# Volumes per atom of crystals that contain hydrogen

The volumes per atom of 18 crystals that contain hydrogen were calculated with PET-MAD-S 1.6+D3(BJ) in UPET 0.3.1, and the results are collected in the following table. The mean atomic mass in the table is not a result of the calculations but follows directly from the formula.

```
crystal                 volume per atom (Å³)  mean atomic mass (u)
BaSrH3Se6N (P-62c)                    22.580                  59.7
CaAg2H2Cl2 (P4/mmm)                   20.968                  47.0
BaSrHN (Cm)                           20.871                  60.0
HgH4C3I2N (P-1)                       17.735                  46.2
H2C6S2I2O (P-1)                       17.204                  31.4
RbHO (P2_1/m)                         16.147                  34.2
SnAs2H22C16Br6F2 (P-1)                13.698                  20.4
HC4BrN (P-1)                          13.638                  20.4
SnH22C16Br6N2F2 (P-1)                 12.375                  17.9
H4SeCN2 (Pmc2_1)                      11.477                  15.4
H6C14SN2OF2 (P-1)                     11.286                  11.1
H2C11OF4 (P-1)                        10.650                  12.6
InH4NF4 (I4/mcm)                      10.391                  20.9
V2CuHO6 (R3)                           9.086                  26.2
MgCdH4O4 (C2/m)                        8.834                  20.5
AlH4NF4 (I4/mcm)                       8.010                  12.1
ZnH2O2 (P-3m1)                         7.906                  19.9
LiH (rock salt)                        7.643                   4.0
```

The volume per atom and the mean atomic mass tend to rise together: where the volume per atom is larger, the mean atomic mass is usually higher too. SnH22C16Br6N2F2 and V2CuHO6 go against this tendency. SnH22C16Br6N2F2 has the larger volume per atom (12.375 Å³ against 9.086 Å³), yet its mean atomic mass is lower: 17.9 u against 26.2 u. A second exception appears when H4SeCN2 is compared with MgCdH4O4. H4SeCN2 has the larger volume per atom (11.477 Å³ against 8.834 Å³), yet its mean atomic mass of 15.4 u is lower than the 20.5 u found for MgCdH4O4. The volume per atom ranges from 7.643 Å³ for LiH up to 22.580 Å³ for BaSrH3Se6N.